We begin with a table of 15 crystals that contain oxygen. It shows the shear modulus, mean nearest-neighbour distance, transverse speed of sound and maximum zone-centre phonon frequency without LO shift of each crystal, calculated in MACE with MACE-MPA-0.

```
crystal       structure  shear modulus (GPa)  mean nearest-neighbour distance (Å)  transverse speed of sound (km/s)  max. phonon at Γ, no LO shift (cm⁻¹)
Na3Cu5O4             Cm                 12.3                                 1.97                               1.7                                 629.1
LaIn2BO6            R32                 17.9                                 1.85                               1.7                                 982.3
HfNbO4           Pmn2_1                 15.8                                 1.97                               1.9                                 667.9
Ga2CuAuO4         P-6m2                 45.7                                 1.98                               2.4                                 638.1
YInCu2O4           C2/m                 31.8                                 1.95                               2.4                                 622.8
Ba2NaBrO6         Fm-3m                 39.6                                 2.10                               2.7                                 594.9
KHf2BiO6           Amm2                 70.3                                 2.15                               3.0                                 750.8
Ge2CO6               C2                 39.5                                 1.56                               3.1                                 953.5
BaSrLi8B4O12       Cmmm                 29.8                                 1.68                               3.2                                1262.6
Ca3SnO            Pm-3m                 44.4                                 2.64                               3.5                                 273.2
HfAl2SnO6        P4/mmm                113.5                                 2.00                               4.0                                 858.9
Zr3GeO8            P2/m                 83.7                                 2.03                               4.0                                 732.2
Ca3ZnO4           Pm-3m                 69.8                                 2.36                               4.2                                 398.3
LuY3Si6N8O6          Cm                 92.0                                 1.80                               4.4                                1070.5
Sc2SiO5          Cmc2_1                 72.2                                 1.86                               4.5                                 793.0
```

When we compare shear modulus and transverse speed of sound, we find that the two tend to rise together: a higher shear modulus mostly goes with a higher transverse speed of sound. The trend does not hold for Ga2CuAuO4 and BaSrLi8B4O12. Although the shear modulus of Ga2CuAuO4 is higher (45.7 GPa compared with 29.8 GPa), its transverse speed of sound of 2.4 km/s is lower than the 3.2 km/s of BaSrLi8B4O12. Among these crystals, the shear modulus is highest for HfAl2SnO6 and lowest for Na3Cu5O4, with values of 113.5 GPa and 12.3 GPa respectively. The crystals KHf2BiO6 and Ca3ZnO4 agree closely in shear modulus (70.3 GPa against 69.8 GPa) but differ markedly in transverse speed of sound (3.0 km/s against 4.2 km/s).